Calculated band gaps for crystals of space group Cc

Calculations with WC in Quantum ESPRESSO 7.5 gave the band gaps of the 7 crystals of space group Cc listed here. Before these calculations, all structures had been relaxed using PBE. The column of mean atomic masses was obtained from the formulas, not from the calculations.

| crystal | mean atomic mass (u) | band gap (eV) |
|---|---|---|
| Al2S3 | 30.0 | 2.7 |
| NbSbO5 | 42.1 | 2.1 |
| Ga2S3 | 47.1 | 1.5 |
| KFeSeS | 51.5 | 0.0 |
| In2S3 | 65.2 | 0.9 |
| NbGaBi | 123.9 | 0.0 |
| NbSnBi | 140.2 | 0.0 |

The crystals with the higher mean atomic mass generally had the smaller band gap. Compared with KFeSeS, In2S3 had a higher mean atomic mass, 65.2 u against 51.5 u, but a larger band gap, 0.9 eV against 0.0 eV, contrary to the tendency.